Below, the maximum gap near the Fermi level and defect formation energy are listed for 11 hydrogen interstitials in crystals that contain arsenic. These values were obtained from calculations with PBEsol in VASP.

```
crystal     crystal structure                                                                        defect  max. gap near the Fermi level (eV)  defect formation energy (eV)
Al3As2P                 I-4m2                                              H interstitial, cell of 31 atoms                                 1.0                           1.8
Al5GaAs6                 P3m1                                              H interstitial, cell of 37 atoms                                 1.1                           1.5
Ga2AsP                     Cm  H interstitial, −0.75% biaxial strain in the (11-20) plane, cell of 37 atoms                                 0.8                           1.7
Al2Ga3AsP4                 Cm                                              H interstitial, cell of 31 atoms                                 0.9                           1.7
Na2MgZnAs2              P-4m2       H interstitial, −2% biaxial strain in the (001) plane, cell of 25 atoms                                 0.2                           1.3
CdAs2                  I4_122                                              H interstitial, cell of 25 atoms                                 0.3                           0.9
GaAs                 wurtzite                                              H interstitial, cell of 37 atoms                                 0.3                           1.6
Ga6AsP5                  P3m1                                              H interstitial, cell of 49 atoms                                 0.7                           1.8
Sr3AsCl3                Pm-3m                                              H interstitial, cell of 29 atoms                                 0.5                           1.1
Al2AsP                 Pmn2_1                                              H interstitial, cell of 33 atoms                                 0.9                           1.9
ScAsO4               I4_1/amd                                              H interstitial, cell of 37 atoms                                 1.9                           1.0
```

The defect formation energy is highest for the H interstitial in Al2AsP (1.9 eV) and lowest for the H interstitial in CdAs2 (0.9 eV). In this table, the maximum gap near the Fermi level does not follow the defect formation energy in any clear way. The mean defect formation energy is 1.8 eV among the 5 crystals that contain phosphorus and 1.2 eV among the others.